Band gap, ionisation energy and effective electron mass of single layers

The following table holds calculated values. It gives the band gap, ionisation energy and effective electron mass for 19 single layers. The calculations used LDA in GPAW. All structures had already been relaxed with r2SCAN+D3(BJ). This is a different method from the one used for the values.

| crystal | band gap (eV) | ionisation energy (eV) | electron mass (mₑ) |
|---|---|---|---|
| PbF4 | 2.82 | 10.8 | 1.1 |
| YCl3 | 4.75 | 8.4 | 1.7 |
| MgCl2 | 4.45 | 7.9 | 2.3 |
| Cd3Br4Cl2 | 3.44 | 7.5 | 0.7 |
| PtO2 | 1.61 | 7.4 | 1.4 |
| BiBr3 | 2.86 | 7.1 | 0.5 |
| MgI2 | 3.83 | 6.7 | 0.8 |
| HfS2 | 1.15 | 6.5 | 0.4 |
| GaS | 2.41 | 6.3 | 0.5 |
| PtSnS4 | 1.09 | 6.3 | 0.5 |
| ZnPS3 | 2.07 | 6.2 | 0.2 |
| SbI3 | 2.15 | 6.1 | 0.4 |
| Zr2Se3S | 0.40 | 5.9 | 0.4 |
| Hf3Se5S | 0.62 | 5.9 | 0.3 |
| SiP2 | 1.46 | 5.6 | 0.3 |
| WMoSe4 | 1.48 | 5.5 | 0.4 |
| Bi3SbTe3Se3 | 0.78 | 5.5 | 0.1 |
| AlSe | 1.48 | 5.3 | 0.3 |
| BiSb5Te9 | 0.70 | 5.1 | 0.1 |

The ionisation energy ranges from 5.1 eV for BiSb5Te9 to 10.8 eV for PbF4. Crystals with a higher ionisation energy mostly have a larger effective electron mass as well. ZnPS3 and WMoSe4 go against this tendency. The ionisation energy of ZnPS3 is higher, at 6.2 eV against 5.5 eV. Yet its effective electron mass is smaller, at 0.2 mₑ against 0.4 mₑ. 3 crystals in the table contain chlorine. Their mean ionisation energy is 7.9 eV. The mean for the other crystals is 6.4 eV.